Crystals of space group I4mm: density, volume per atom and formation energy

This table reports calculated density, volume per atom and formation energy for 13 crystals of space group I4mm. The calculations were made with PET-OMat-S in UPET. I obtained the mean atomic mass from the formula, not from the calculations.

\begin{tabular}{lrrrr}
\hline
crystal & mean atomic mass (u) & density (g/cm³) & volume per atom (Å³) & formation energy (eV/atom) \\
\hline
YVAl6 & 38 & 3.647 & 17.17 & -0.26 \\
Li6VBr7Cl & 46 & 3.486 & 21.83 & -1.56 \\
MnFeNi & 56 & 8.290 & 11.32 & 0.02 \\
LaAl3Cu & 57 & 4.765 & 19.75 & -0.49 \\
EuAl3Ga & 61 & 4.838 & 20.77 & -0.37 \\
HfRuMoN3 & 70 & 10.692 & 10.81 & -0.48 \\
TaSiGe & 94 & 9.990 & 15.61 & -0.26 \\
SrPd2BiP & 108 & 8.047 & 22.30 & -0.64 \\
MgPb2Te2Se & 129 & 6.932 & 30.86 & -0.57 \\
ZnPb2Te2Se & 136 & 7.491 & 30.07 & -0.33 \\
LuVHg & 142 & 11.018 & 21.43 & 0.12 \\
CdPb2Te2Se & 143 & 7.579 & 31.44 & -0.40 \\
HgPb2Te2Se & 158 & 8.104 & 32.41 & -0.29 \\
\hline
\end{tabular}

Where one crystal has a larger volume per atom than another, its mean atomic mass is in most cases higher too. The tendency does not hold for Li6VBr7Cl and TaSiGe. The volume per atom is 21.83 Å³ for Li6VBr7Cl and 15.61 Å³ for TaSiGe, so it is larger for Li6VBr7Cl, whereas the mean atomic mass of Li6VBr7Cl (46 u) is lower than that of TaSiGe (94 u).